The following table holds results for 14 point defects in crystals that contain magnesium, namely their outward shift of the neighbours and maximum gap near the Fermi level. These were computed with PBEsol in Quantum ESPRESSO.

```
crystal	crystal structure	defect	mean outward shift of neighbours (Å)	max. gap near the Fermi level (eV)
Mg2Ti3O8	P6_3mc	Mg vacancy (4-fold site), cell of 25 atoms	0.15	1.96
MgZnCdO3	P3m1	Cd vacancy, cell of 23 atoms	0.09	1.39
MgZnO2	P3m1	Zn vacancy, cell of 35 atoms	0.28	1.96
MgZnRh4O8	F-43m	Mg-on-Rh antisite, cell of 28 atoms	0.04	0.73
Mg3ZnO4	R-3m	O vacancy (next to 3 Mg and 3 Zn), cell of 31 atoms	-0.04	2.04
MgZn2O3	Immm	Mg-on-Zn antisite, cell of 30 atoms	-0.02	1.91
MgZn2CdO4	Pm	Cd vacancy, cell of 31 atoms	0.11	1.04
MgZn3O4	P3m1	O vacancy (site 3 of 4), cell of 31 atoms	-0.08	0.93
Mg2CdO3	I4/mmm	O vacancy (next to 1 Cd and 5 Mg), cell of 29 atoms	-0.01	1.86
MgZn4O5	Cm	O vacancy (site 1 of 5), cell of 29 atoms	-0.22	2.06
MgZn5O6	Cm	O vacancy (site 5 of 6), cell of 35 atoms	-0.16	1.75
MgV2O6	C2/m	V vacancy, cell of 26 atoms	-0.05	1.50
MgZnSi2O6	R3	Zn-on-Mg antisite, cell of 40 atoms	0.01	4.45
SrMgSe2	R-3m	Se vacancy, −1.5% biaxial strain in the (0001) plane, cell of 27 atoms	-0.06	1.15
```

The values in the table do not show any clear tendency linking the outward shift of the neighbours with the maximum gap near the Fermi level. Of the crystals in the table, the Zn-on-Mg antisite in MgZnSi2O6 has the largest maximum gap near the Fermi level, at 4.45 eV, and the Mg-on-Rh antisite in MgZnRh4O8 has the smallest, at 0.73 eV.